## Crystals of space group P4/mmm: effective electron mass, effective hole mass and band gap

Tabulated are calculated effective electron mass, effective hole mass and band gap (GLLB-SC, GPAW 26.7.0) for 8 crystals of space group P4/mmm. Before these calculations, each structure was relaxed with PBEsol.

```
crystal    electron mass (mₑ)  hole mass (mₑ)  band gap (eV)
Ba2ZrPbO6                0.27             0.6            1.5
ZrPbSeO2                 0.16             0.2            1.9
Ca6SbPN2                 0.30             0.3            1.9
ScAlN2                   0.35             0.4            2.3
Ca6AsPN2                 0.35             0.3            2.3
Mg6ZnCdO8                0.32             0.7            3.1
Ba2TeS                   0.38             0.4            3.3
Sr2HfSnO6                0.37             1.5            5.2
```

A larger effective electron mass tends to go with a larger band gap. The trend does not hold for ScAlN2 and Mg6ZnCdO8: with a larger effective electron mass (0.35 mₑ against 0.32 mₑ), ScAlN2 has a smaller band gap (2.3 eV against 3.1 eV).